# Comparing crystals of two elements by formation energy, Fermi velocity and density of states near the Fermi level

The table below lists the formation energy, Fermi velocity and density of states near the Fermi level of 15 crystals of two elements. All values were calculated with PBE in GPAW 26.7.0.

| crystal | formation energy (eV/atom) | mean Fermi velocity (×10⁵ m/s) | DOS within 0.2 eV of the Fermi level (states/eV per atom) |
|---|---|---|---|
| AlPd (CsCl type) | −0.854 | 10.396 | 0.32 |
| Al2Ir (P4/mmm) | −0.635 | 8.354 | 0.33 |
| Hf2Au (I4/mmm) | −0.448 | 4.857 | 0.36 |
| ZrH (P4_2/mmc) | −0.441 | 3.519 | 0.54 |
| TaMo2 (CdI2 type) | −0.104 | 7.003 | 0.53 |
| VAl2 (I4/mmm) | −0.077 | 2.757 | 0.94 |
| RuRe (P-3m1) | −0.034 | 5.457 | 0.80 |
| PdSi (zinc blende) | −0.029 | 9.528 | 0.45 |
| Mg3Zr (Cu3Au type) | 0.040 | 3.431 | 0.94 |
| RhRu (C2/m) | 0.044 | 4.963 | 1.19 |
| CoRh (C2/m) | 0.070 | 2.590 | 1.60 |
| CuRu3 (P-6m2) | 0.109 | 5.023 | 0.75 |
| Zn3Ge (I4/mmm) | 0.125 | 12.555 | 0.34 |
| InCu2 (CdI2 type) | 0.216 | 10.070 | 0.32 |
| Ag2P (P6/mmm) | 0.412 | 7.450 | 0.39 |

In this table, the formation energy and the density of states near the Fermi level show no clear relation to each other. The two ends of the formation energy column are Ag2P, whose value of 0.412 eV/atom is the highest, and AlPd, whose value of −0.854 eV/atom is the lowest. The 3 crystals that contain aluminium have a mean formation energy of −0.522 eV/atom, against −0.003 eV/atom for the rest.